# Calculated density and volume per atom of crystals of three elements

The table below gives density and volume per atom for 17 crystals of three elements, calculated with r2SCAN using VASP 6.6.1. Unlike the other columns, the mean atomic mass does not come from the calculations but from the formula of each crystal.

| crystal | density (g/cm³) | volume per atom (Å³) | mean atomic mass (u) |
|---|---|---|---|
| Ta2Pd5Ir5 (P2/m) | 17.19 | 14.94 | 155 |
| Ta2NbCo9 (P-3m1) | 11.67 | 11.68 | 82 |
| W3GeO8 (Pmmm) | 9.64 | 10.79 | 63 |
| InNiCu (P3m1) | 9.25 | 14.18 | 79 |
| YRh2Ge2 (I4/mmm) | 8.39 | 17.41 | 88 |
| MgBi2O6 (Cmmm) | 7.69 | 12.91 | 60 |
| Nb2BAs (P6_3/mmc) | 7.57 | 14.89 | 68 |
| NaTaO3 (Cmcm) | 7.09 | 11.80 | 50 |
| Ge2Bi2Se5 (Cm) | 6.27 | 28.17 | 106 |
| BaAg2S2 (I4/mmm) | 6.10 | 22.71 | 83 |
| Zr3HfSi8 (Amm2) | 5.64 | 16.60 | 56 |
| RbNbO3 (Amm2) | 5.46 | 13.77 | 45 |
| Ba2NCl (R-3m) | 4.85 | 27.74 | 81 |
| SrSnP (P4/nmm) | 4.57 | 28.72 | 79 |
| Al7InN8 (P3m1) | 3.93 | 10.97 | 26 |
| KFeF3 (P4/mmm) | 3.69 | 13.68 | 30 |
| B4PN3 (Cm) | 3.31 | 7.29 | 15 |

Across the table, a larger volume per atom tends to go with a higher mean atomic mass. Zr3HfSi8 and Ta2NbCo9 go against this tendency. Zr3HfSi8 has the larger volume per atom of the two (16.60 Å³ against 11.68 Å³), yet its mean atomic mass (56 u) is lower than that of Ta2NbCo9 (82 u). The largest volume per atom here is that of SrSnP, 28.72 Å³, and the smallest is that of B4PN3, 7.29 Å³. The volume per atom is almost the same for Ta2Pd5Ir5 (14.94 Å³) and Nb2BAs (14.89 Å³), yet the mean atomic mass differs clearly, 155 u against 68 u.